This table lists the mean nearest-neighbour distance and density of 7 crystals that contain hafnium. The values were calculated with PBE in VASP 6.6.1. The mean atomic mass depends only on the chemical formula. It is therefore not a calculated property.

| crystal | structure | mean nearest-neighbour distance (Å) | density (g/cm³) | mean atomic mass (u) |
|---|---|---|---|---|
| ZrHfNb2O8 | Pm | 2.083 | 7.14 | 48.6 |
| ZrHfO4 | P2_1/m | 2.069 | 8.11 | 55.6 |
| ZrHf2NbO8 | Pmm2 | 2.061 | 8.28 | 55.8 |
| ZrHf2NbO8 | P2 | 2.057 | 6.58 | 55.8 |
| HfSnO4 | P-4m2 | 2.050 | 8.59 | 60.2 |
| ZrHf4N5 | Immm | 2.258 | 12.36 | 87.5 |
| HfTaC2 | C2/m | 2.256 | 13.46 | 95.9 |

The columns for density and mean atomic mass show a trend. The mean atomic mass mostly increases as the density increases. The trend does not hold for ZrHfO4 and ZrHf2NbO8 (P2). ZrHfO4 has a density of 8.11 g/cm³, while ZrHf2NbO8 (P2) has 6.58 g/cm³. However, ZrHfO4 has a mean atomic mass of 55.6 u, which is lower than the 55.8 u of ZrHf2NbO8 (P2). Density is the mean atomic mass over the volume per atom. For ZrHf2NbO8 (P2), the mean atomic mass is higher than for ZrHfO4. However, each atom of ZrHf2NbO8 (P2) occupies 14.063 Å³, while each atom of ZrHfO4 occupies only 11.385 Å³. This extra room makes ZrHf2NbO8 (P2) the less dense of the two. A mean density of 7.33 g/cm³ is found for the 3 crystals that contain niobium. The remaining crystals give a mean of 10.63 g/cm³.

With PBE, volumes tend to be slightly too large. The densities then tend to be slightly too small.